**Calculated minimum direct gap and density for crystals that contain indium**

The table below lists minimum direct gap and density for 11 crystals that contain indium, calculated with r2SCAN in GPAW.

| crystal | minimum direct gap (eV) | density (g/cm³) |
|---|---|---|
| InTlSe2 (R3m) | 1.0 | 7.31 |
| AlIn5N6 (P31m) | 0.6 | 6.51 |
| In2TeSe (Fmmm) | 0.1 | 5.88 |
| ScAlInN3 (Imm2) | 2.6 | 5.84 |
| Sc2AlInN4 (I-4m2) | 2.0 | 5.40 |
| AlIn7As8 (Pmm2) | 0.3 | 5.38 |
| Sc3Zn2InO8 (R-3m) | 3.6 | 5.00 |
| LiInSe2 (P3m1) | 0.5 | 4.40 |
| Rb2NaInF6 (Fm-3m) | 6.5 | 4.31 |
| InBP2 (R3m) | 0.5 | 4.26 |
| Ga7InP8 (P3m1) | 1.3 | 4.17 |

No clear connection between the density and the minimum direct gap is apparent in these data.